Table of transverse speed of sound, lattice parameter a and density for crystals of space group Im-3

Listed here are 7 crystals of space group Im-3 with their transverse speed of sound, lattice parameter a and density. The values come from calculations with SevenNet-0, run in SevenNet 0.13.0.

| crystal | transverse speed of sound (km/s) | a (Å) | density (g/cm³) |
|---|---|---|---|
| TiAl12 | 2.747 | 7.5753 | 2.8 |
| TaAl12 | 2.540 | 7.6007 | 3.8 |
| RhSb3 | 1.661 | 9.3774 | 7.5 |
| CoSb3 | 1.627 | 9.1301 | 7.4 |
| NiSb3 | 1.481 | 9.2286 | 7.2 |
| FeSb3 | 1.641 | 9.1387 | 7.3 |
| PdSb3 | 1.301 | 9.5275 | 7.2 |

The lattice parameter a and the transverse speed of sound mostly move in opposite directions in this table. RhSb3 runs against this tendency: its lattice parameter a of 9.3774 Å is larger than that of CoSb3 (9.1301 Å), yet its transverse speed of sound, 1.661 km/s, is higher than the 1.627 km/s of CoSb3. TiAl12 shows the highest transverse speed of sound in the table (2.747 km/s), while PdSb3 shows the lowest (1.301 km/s).